For this exercise I calculated the densities of states near the Fermi level of 9 crystals that contain silicon with LDA+SOC, running FLEUR, and collected the results in the table below. For the structures themselves I relied on a prior relaxation with PBEsol. The formula alone fixes the mean atomic mass, so this column does not depend on the calculations.

| crystal | DOS within 0.2 eV of the Fermi level (states/eV per atom) | mean atomic mass (u) |
|---|---|---|
| Co2NiSi6 (Immm) | 0.23 | 38 |
| MoSi2 (I4/mmm) | 0.09 | 51 |
| YFe2Si2 (I4/mmm) | 0.87 | 51 |
| YNi2Si2 (I4/mmm) | 0.61 | 52 |
| NiPt2Si6 (Immm) | 0.27 | 69 |
| YPd2Si2 (I4/mmm) | 0.50 | 72 |
| TaSi2 (I4/mmm) | 0.28 | 79 |
| WSi2 (I4/mmm) | 0.09 | 80 |
| Pt2Si (I4/mmm) | 0.26 | 139 |

Among these crystals, knowing the density of states near the Fermi level tells me little about the mean atomic mass. If I take only the 3 crystals that contain yttrium, the mean density of states near the Fermi level is 0.66 states/eV per atom. Without them it is 0.20 states/eV per atom.